Computed minimum optical phonon frequency, band gap and volume per atom for a set of crystals that contain aluminium

Calculated values of the minimum optical phonon frequency, band gap and volume per atom are presented for 10 crystals that contain aluminium. The calculations were carried out with the unnamed code at the LDA level.

| crystal | structure | min. optical phonon at Γ (cm⁻¹) | band gap (eV) | volume per atom (Å³) |
|---|---|---|---|---|
| AlCuS2 | P6_3/mmc | 22.98 | 1.2 | 17.764 |
| Al2InBSb4 | R3m | 31.85 | 0.0 | 26.908 |
| Al3InSb4 | R3m | 32.62 | 0.8 | 29.675 |
| AlAgS2 | P3m1 | 55.22 | 1.7 | 17.365 |
| Al2GaP3 | P3m1 | 81.27 | 1.4 | 19.911 |
| Al3Ag | P-6m2 | 87.30 | 0.0 | 15.853 |
| AlRu2Mo | Heusler | 152.71 | 0.0 | 13.608 |
| MnAlNiRh | Pmmm | 167.94 | 0.0 | 12.216 |
| Al2GaInN4 | I-4 | 179.09 | 2.3 | 11.485 |
| MnAlCo2 | Heusler | 252.51 | 0.0 | 10.767 |

The minimum optical phonon frequency is highest for MnAlCo2, at 252.51 cm⁻¹, and lowest for AlCuS2, at 22.98 cm⁻¹. In broad terms, the volume per atom tends to be smaller where the minimum optical phonon frequency is higher. One exception is Al3InSb4 relative to AlCuS2. The minimum optical phonon frequency is 32.62 cm⁻¹ for Al3InSb4 and 22.98 cm⁻¹ for AlCuS2, but the volume per atom of Al3InSb4, 29.675 Å³, is larger than the 17.764 Å³ of AlCuS2.

Volumes obtained with LDA tend to fall slightly below experimental values, so the corresponding densities are somewhat overestimated. The synthesisability of all these crystals cannot be assessed from such calculations, and certain of them are known only as hypothetical structures.